## Calculated band gaps for crystals of space group P3m1 that contain sulfur

For 11 crystals of space group P3m1 that contain sulfur, band gaps as calculated with HSE06@PBE using GPAW 26.7.0. Geometries come from a relaxation with PBEsol. Mean atomic mass follows from the formula, not from the calculations.

```
crystal      band gap (eV)  mean atomic mass (u)
Zn6TeSe4S            1.287                    72
CdSnS2               1.327                    74
BeHgS2               1.807                    68
Zn2CdHgS4            1.811                    72
MgZn2HgS4            2.019                    60
Zn5HgS6              2.038                    60
Mg6Cd2Se3S5          2.279                    48
ZnSiCS               2.407                    34
LiAlS2               2.627                    25
LaYS3                3.149                    65
Mg2SeS               3.678                    40
```

The largest band gap belongs to Mg2SeS at 3.678 eV, the smallest band gap to Zn6TeSe4S at 1.287 eV. Mostly, a crystal with a higher mean atomic mass has a smaller band gap. An exception is LaYS3: its mean atomic mass is higher than that of Mg6Cd2Se3S5 (65 u against 48 u), yet its band gap is larger (3.149 eV against 2.279 eV).